### Calculated density of states near the Fermi level, mean nearest-neighbour distance and formation energy of crystals of space group P4/mmm that contain platinum

We report the density of states near the Fermi level, mean nearest-neighbour distance and formation energy of 8 crystals of space group P4/mmm that contain platinum, calculated at the PBEsol level with GPAW 26.7.0.

| crystal | DOS within 0.2 eV of the Fermi level (states/eV per atom) | mean nearest-neighbour distance (Å) | formation energy (eV/atom) |
|---|---|---|---|
| PtW2Si5 | 0.7 | 2.656 | 0.1562 |
| NiPtRu2 | 1.6 | 2.622 | 0.1320 |
| Al3Cu2Pt | 0.3 | 2.598 | -0.4496 |
| Ga2NiPt | 0.5 | 2.556 | -0.4614 |
| ZnCdPt2 | 0.2 | 2.682 | -0.4622 |
| LuIn2Pt | 0.5 | 2.992 | -0.5644 |
| LaPt2Sn | 0.4 | 3.007 | -0.7114 |
| Al5Ni4Pt | 0.4 | 2.502 | -0.7172 |

LaPt2Sn shows the largest mean nearest-neighbour distance in the table, at 3.007 Å, while Al5Ni4Pt shows the smallest, at 2.502 Å. Here the formation energy and the mean nearest-neighbour distance appear largely unrelated.